The table below gives calculated band gap, volume per atom, density and Young's modulus for 11 crystals that contain iodine, obtained with LDA as implemented in SIESTA. With LDA, calculated band gaps generally fall below the measured ones. These calculations do not show whether all of these crystals can be made, and some of them exist only on paper.

```
crystal    structure  band gap (eV)  volume per atom (Å³)  density (g/cm³)  Young's modulus (GPa)
MgI2       CdI2 type           3.30                 32.60            4.722                  29.64
MgI2            R-3m           2.99                 32.37            4.756                  30.67
CuAgI2          P3m1           1.34                 29.05            6.076                  22.34
MgZnAsI         P3m1           0.48                 27.86            4.344                  15.80
MgZnPI          P3m1           0.91                 26.45            3.886                  22.75
Zn2AsI           R3m           0.31                 25.79            5.354                  44.79
MgScS2I        I-4m2           1.89                 25.49            3.391                  30.32
Zn2PI           P3m1           0.89                 24.20            4.951                  45.12
Be2AsI          P3m1           1.30                 20.44            4.466                  64.68
Li3ICl2       I4/mmm           4.55                 19.16            3.158                  51.96
Li6IBrCl4       Cmmm           5.18                 17.98            3.003                  57.66
```

Sorting the table by Young's modulus shows that the volume per atom is mostly smaller where the Young's modulus is higher, though not in every case. MgI2 (CdI2 type) and MgZnAsI go against this tendency. The Young's modulus of MgI2 (CdI2 type) is higher (29.64 GPa compared with 15.80 GPa), but its volume per atom, at 32.60 Å³, is larger than the 27.86 Å³ of MgZnAsI. A further case is MgI2 (R-3m), whose Young's modulus (30.67 GPa) is higher than that of MgZnPI (22.75 GPa) but whose volume per atom (32.37 Å³) is larger than that of MgZnPI (26.45 Å³). Although their Young's modulus is almost identical, 30.67 GPa for MgI2 (R-3m) and 30.32 GPa for MgScS2I, the two differ markedly in volume per atom: 32.37 Å³ against 25.49 Å³. Averaged over the 5 entries that contain magnesium, the Young's modulus is 25.84 GPa, compared with 47.76 GPa for the rest.